## How crystals of space group P4/nmm compare in mean nearest-neighbour distance and formation energy

For 12 crystals of space group P4/nmm, we calculate the mean nearest-neighbour distance and formation energy with PET-OMAD-S, running the calculations in UPET, and collect the results in the table below. The mean atomic mass does not come from the calculations. It follows directly from the chemical formula.

```
crystal   mean nearest-neighbour distance (Å)  mean atomic mass (u)  formation energy (eV/atom)
LaIr2As2                                 2.63                 134.6                     -0.7573
LaPd2Sb2                                 2.78                 119.1                     -0.8878
CaZn2Pb2                                 2.87                 117.0                     -0.1475
InCd                                     3.12                 113.6                      0.0187
TaVSi                                    2.49                  86.7                     -0.2392
HfPdSiP                                  2.59                  86.0                     -0.7804
TiPbN2                                   2.04                  70.8                     -0.7376
NaZnSb                                   2.90                  70.0                     -0.2918
NbSiAs                                   2.60                  65.3                     -0.6739
CaSnBN                                   1.90                  45.9                     -0.3591
CaGeBN                                   1.85                  34.4                     -0.5631
CaSiBN                                   1.85                  23.2                     -0.6651
```

Similar mean nearest-neighbour distances do not guarantee similar mean atomic masses. LaIr2As2 has 2.63 Å and 134.6 u, while HfPdSiP has 2.59 Å and 86.0 u. Where the mean nearest-neighbour distance is larger, the mean atomic mass tends to be higher too. Compare InCd with LaIr2As2. The mean nearest-neighbour distance is larger for InCd, 3.12 Å against 2.63 Å, and still the mean atomic mass of InCd is lower: 113.6 u against 134.6 u. NaZnSb likewise defies the tendency when set against TaVSi. Its mean nearest-neighbour distance reaches 2.90 Å, while TaVSi stops at 2.49 Å. Yet the mean atomic mass of NaZnSb, 70.0 u, is lower than that of TaVSi, 86.7 u.